### Computed density of states near the Fermi level and work function for films with (110) faces that contain gold

I calculated the density of states near the Fermi level and work function of 12 films with (110) faces that contain gold with PBE in VASP 6.6.1, and the table below lists the results. All geometries come from an earlier relaxation with PBEsol.

```
crystal,crystal structure,film,DOS within 0.2 eV of the Fermi level (states/eV per atom),work function (eV)
Ni6AuPd(110),–,"8 Å, Au at the surface",1.614,5.183
Hf2Au(110),I4/mmm,6.8 Å,1.502,3.850
NiAu2(110),–,"9 Å, Ni at the surface",1.202,4.658
Ti2AuPt(110),P4/mmm,8.0 Å,1.135,4.109
Ti3Au2Pt(110),–,"7 Å, Pt at the surface",1.115,4.063
Zr4Zn2AuPd(110),–,"10 Å, Au at the surface",1.082,4.287
TiAu(110),Pmma,7.3 Å,1.014,4.040
Ni2AuSn(110),Heusler,6.5 Å,0.618,4.780
Mn2CoAu(110),P4/mmm,8.4 Å,0.599,4.532
Li3Au(110),Fm-3m,11.0 Å,0.394,3.264
AgAu2(110),–,"9 Å, Ag at the surface",0.324,4.230
CuAu2(110),–,"9 Å, Cu at the surface",0.323,4.472
```

I get the smallest work function for Li3Au(110) (3.264 eV) and the largest work function for Ni6AuPd(110) (5.183 eV). Sorting by the work function does not bring the density of states near the Fermi level into any recognisable order.